The table gives calculated values of the density and mean nearest-neighbour distance for 13 crystals that contain silicon. The calculations were done in SevenNet with SevenNet-0. The mean atomic mass in the table is not a result of the calculations. It follows directly from the formula of each crystal.

```
crystal           density (g/cm³)  mean nearest-neighbour distance (Å)  mean atomic mass (u)
Si3Ge2Sn3 (P1)                4.9                               2.5214                 73.21
HfTaMoSi6 (P2)                7.8                               2.5551                 69.32
Co3PdSi4 (R3)                 7.0                               2.3382                 49.44
Rb2SiF6 (Fm-3m)               3.3                               2.0214                 34.78
SiGe (Pmma)                   3.8                               2.4004                 50.36
ZrSi (Pnma)                   5.6                               2.6099                 59.65
TaVSi2AsP (P4mm)              7.3                               2.5219                 65.66
Si5Ge3 (Amm2)                 3.5                               2.3899                 44.79
SiO2 (C222_1)                 2.1                               1.6202                 20.03
Si3Bi (Im-3m)                 5.9                               2.7497                 73.31
TaSiC2 (P3m1)                 7.9                               1.9416                 58.26
TiSi2C3 (P6_3mc)              3.4                               1.9167                 23.34
Si3Ge (Imm2)                  3.1                               2.3826                 39.22
```

Si3Bi has the largest mean nearest-neighbour distance in the table (2.7497 Å), while the smallest mean nearest-neighbour distance belongs to SiO2 (1.6202 Å). Crystals with a higher mean atomic mass mostly have a larger mean nearest-neighbour distance as well, although this is a tendency and not a strict rule. An exception is Si3Ge2Sn3: its mean atomic mass is higher than that of ZrSi (73.21 u against 59.65 u), yet its mean nearest-neighbour distance is smaller (2.5214 Å against 2.6099 Å). Likewise, TaSiC2 does not follow the pattern when it is compared with Si5Ge3. With 58.26 u for TaSiC2 and 44.79 u for Si5Ge3, TaSiC2 has the higher mean atomic mass, but its mean nearest-neighbour distance is smaller (1.9416 Å against 2.3899 Å).